# Crystals of space group I-4m2 and their mean nearest-neighbour distance, Young's modulus, band gap and elastic constant C44

The table lists mean nearest-neighbour distance, Young's modulus, band gap and elastic constant C44 for 9 crystals of space group I-4m2. All values were calculated with PBE in VASP 6.6.1.

| crystal | mean nearest-neighbour distance (Å) | Young's modulus (GPa) | band gap (eV) | C44 (GPa) |
|---|---|---|---|---|
| Zr2SiSnO8 | 1.86 | 170.6 | 3.4 | 50 |
| AlB2N3 | 1.65 | 529.9 | 3.2 | 241 |
| LaTaSi2O8 | 1.75 | 181.3 | 3.0 | 55 |
| AlGa2N3 | 1.94 | 269.9 | 2.2 | 155 |
| Ti3Pt3SiGe2 | 2.57 | 164.6 | 0.9 | 83 |
| AlGa2Sb3 | 2.69 | 72.0 | 0.2 | 36 |
| TiWO4 | 1.97 | 237.1 | 0.0 | 57 |
| In3Sb2P | 2.75 | 55.7 | 0.0 | 28 |
| In3SbP2 | 2.65 | 64.6 | 0.0 | 32 |

On the whole, Young's modulus follows elastic constant C44: where the elastic constant C44 is higher, the Young's modulus tends to be higher. Ti3Pt3SiGe2 and LaTaSi2O8 go against this: Ti3Pt3SiGe2 has the higher elastic constant C44 of the two (83 GPa against 55 GPa), yet its Young's modulus is lower, 164.6 GPa against 181.3 GPa. The elastic constant C44 is highest for AlB2N3 and lowest for In3Sb2P, at 241 GPa and 28 GPa respectively. Split by whether they contain aluminium, the crystals differ in mean elastic constant C44: 144 GPa for those 3, 51 GPa for the others.